### Band gaps of crystals of space group Pmn2_1 that contain tellurium

For 13 crystals of space group Pmn2_1 that contain tellurium, band gaps were calculated with LDA, using GPAW. The table gives the results. The crystal structures were relaxed beforehand with rev-vdW-DF2. Unlike the other columns, the mean atomic mass needs no calculation. The formula fixes it.

\begin{tabular}{lrr}
\hline
crystal & band gap (eV) & mean atomic mass (u) \\
\hline
GeSnTe2 & 0.000 & 111.6 \\
HgSnTeSe & 0.000 & 131.5 \\
Re2TeS3 & 0.000 & 99.4 \\
CdSnTeS & 0.000 & 97.7 \\
WSnTe4 & 0.000 & 135.5 \\
CdSnTeSe & 0.204 & 109.4 \\
SnPbTeS & 0.254 & 121.4 \\
Mo2TeS3 & 0.316 & 69.3 \\
SnPbTe2 & 0.316 & 145.3 \\
Ge2TeS & 0.417 & 76.2 \\
SnPbTeSe & 0.506 & 133.1 \\
CdPbTe2 & 0.705 & 143.7 \\
W2TeSe3 & 0.827 & 122.0 \\
\hline
\end{tabular}

In this table, mean atomic mass and band gap show no clear relation.